Minimum optical phonon frequency, density, maximum zone-centre phonon frequency without LO shift and lattice parameter a of crystals of space group P-4m2 that contain phosphorus

For 9 crystals of space group P-4m2 that contain phosphorus, the minimum optical phonon frequency, density, maximum zone-centre phonon frequency without LO shift and lattice parameter a were computed at the PET-OMat-S level in UPET 0.3.1 and are listed here.

| crystal | min. optical phonon at Γ (cm⁻¹) | density (g/cm³) | max. phonon at Γ, no LO shift (cm⁻¹) | a (Å) |
|---|---|---|---|---|
| Ni2PCl | 111.7 | 4.9 | 479.2 | 3.080 |
| LiNd2AgP4 | -267.5 | 5.6 | 398.0 | 3.836 |
| AlGa7P8 | 54.2 | 3.8 | 450.6 | 3.895 |
| Al2GaInP4 | 69.9 | 3.4 | 446.9 | 3.968 |
| Al2AsP | 117.3 | 3.0 | 403.4 | 3.972 |
| Ga2AsP | 83.6 | 4.6 | 331.5 | 3.980 |
| ZnSnP2 | 83.6 | 4.4 | 321.4 | 4.048 |
| In4SbP2N | 38.3 | 5.3 | 364.1 | 4.135 |
| In2AsP | 59.6 | 5.0 | 281.1 | 4.295 |

As a tendency, a higher maximum zone-centre phonon frequency without LO shift went with a smaller lattice parameter a in this table. An exception to this was found in Al2GaInP4 compared with LiNd2AgP4: 446.9 cm⁻¹ against 398.0 cm⁻¹ for the maximum zone-centre phonon frequency without LO shift, which is higher for Al2GaInP4, but 3.968 Å against 3.836 Å for the lattice parameter a, which is larger for Al2GaInP4. In the phonon table, negative frequencies stood for imaginary ones, which meant that the structure was not stable in this form.